## The density and mean nearest-neighbour distance of crystals of three elements

Using UPET and the PET-MAD-S 1.6 method, we computed the density and mean nearest-neighbour distance for 6 crystals of three elements, and the table gathers them in one place. The mean atomic mass was not computed in the calculations but derived from the formula.

```
crystal   structure  density (g/cm³)  mean nearest-neighbour distance (Å)  mean atomic mass (u)
LiAgF2           Cm              5.5                               2.0564                    38
SnSiO4      P-42_1m              5.9                               1.8270                    35
Cu2ICl         P3m1              5.2                               2.3886                    72
Ta2Nb3P5      P-6m2              8.3                               2.5369                    80
HfSnSe4          Pc              7.1                               2.6754                   102
MgCd2Te3       Imm2              5.0                               2.8077                   105
```

The order of the crystals by mean nearest-neighbour distance is identical to their order by mean atomic mass, without a single exception. No crystal here exceeds MgCd2Te3 in mean nearest-neighbour distance, which reaches 2.8077 Å, and none falls below SnSiO4, at 1.8270 Å.